With VASP 6.6.1, the change in volume per atom and maximum gap near the Fermi level were computed at the r2SCAN level for 12 point defects in crystals that contain silicon, which are collected in the following table.

```
crystal	crystal structure	defect	change in volume (%)	max. gap near the Fermi level (eV)
SiO2	C2	6.25% N	1.360	3.996
SiC	wurtzite	12.5% N	-0.956	2.599
HfSiO4	I4_1/amd	Pb-doped, cell of 36 atoms	1.384	2.328
Sc2SiGeO7	Cm	14.3% N	2.219	2.217
Zn2SiSnN4	Pc	25% Al	0.463	1.830
SiGe5N8	Pm	20% Ce	6.836	1.651
SiSn	P3m1	8.33% Al	0.773	0.501
Si4Ge3	Cm	12.5% P	-0.738	0.493
Si7Ge	P3m1	Sb-doped, cell of 32 atoms	1.329	0.474
Si6Ge5C	Cm	20% P	-3.207	0.470
Si3Ge5	P3m1	8.33% Sb	2.362	0.317
SiGe7	P3m1	3.57% Ga	-0.017	0.220
```

In this table, the change in volume per atom does not follow the maximum gap near the Fermi level in any clear way.